For 12 point defects in crystals that contain aluminium, the maximum atomic spin moment and gap between filled and empty levels were calculated with HSE06@PBE, using GPAW 26.7.0. The results are given in the following table. Before these calculations, the structures were relaxed with PBE, which is not the method used here.

```
crystal      crystal structure                                      defect  max. spin moment of an atom (μB)  gap between filled and empty levels (eV)
Al3Ga2As3P2                 Cm  As vacancy (site 2 of 3), cell of 29 atoms                              0.16                                      0.48
AlGa5N6                     Cm  Ga vacancy (site 4 of 5), cell of 35 atoms                              0.23                                      0.49
Al4Te2SeS                   Pm                  As-doped, cell of 32 atoms                              0.21                                      0.53
ZnAl2Se4                   I-4                  Ge-doped, cell of 35 atoms                              0.12                                      0.58
Al5GaN6                   P31m   N vacancy (site 3 of 3), cell of 35 atoms                              0.13                                      0.64
Al5AsP4                    I-4         Al-on-As antisite, cell of 40 atoms                              0.19                                      0.68
AlH3                     Fd-3m                 H vacancy, cell of 63 atoms                              0.08                                      1.25
AlTlF4                  I4/mcm                  Ge-doped, cell of 24 atoms                              0.30                                      1.38
Al4SiO8                   C2/m                                     6.25% N                              0.24                                      2.05
AlInO3                     R32                                     4.17% N                              0.25                                      2.09
Mg4NbAlO8                  I-4                Mg vacancy, cell of 27 atoms                              0.42                                      2.12
AlGa3O6                     Cm                   N-doped, cell of 30 atoms                              0.30                                      3.45
```

The gap between filled and empty levels ranges from 0.48 eV for the As vacancy in Al3Ga2As3P2 to 3.45 eV for N-doped AlGa3O6. The data show that a larger gap between filled and empty levels is usually found alongside a larger maximum atomic spin moment. An exception is found in the Ga vacancy in AlGa5N6 and the H vacancy in AlH3: the maximum atomic spin moment of the Ga vacancy in AlGa5N6 is larger (0.23 μB against 0.08 μB), but its gap between filled and empty levels of 0.49 eV is smaller than the 1.25 eV of the H vacancy in AlH3. Of the crystals listed, 4 contain oxygen. Their mean gap between filled and empty levels is 2.43 eV, while that of the others is 0.75 eV.